## Calculated minimum direct gap and density of crystals of four elements

This page collects calculated minimum direct gap and density for 9 crystals of four elements. The calculations used PBEsol as implemented in ABINIT.

| crystal | structure | minimum direct gap (eV) | density (g/cm³) |
|---|---|---|---|
| RbHf2GaO6 | P4/mmm | 1.8 | 7.05 |
| GaIn2AsP2 | I-4m2 | 0.4 | 4.94 |
| Zn2Al3GaO8 | R-3m | 3.6 | 5.03 |
| YAl4BN6 | P3m1 | 2.1 | 3.74 |
| SrGaSiH | P3m1 | 1.1 | 4.29 |
| LuCuNCl | P3m1 | 2.0 | 7.20 |
| BaSrZr2O6 | Fm-3m | 3.2 | 5.82 |
| ScZnInO4 | R3m | 1.8 | 5.45 |
| Li2NbBiO6 | R3 | 1.6 | 6.19 |

LuCuNCl has the highest density, at 7.20 g/cm³. YAl4BN6 has the lowest, at 3.74 g/cm³. In this set, the density does not follow the minimum direct gap in any clear way.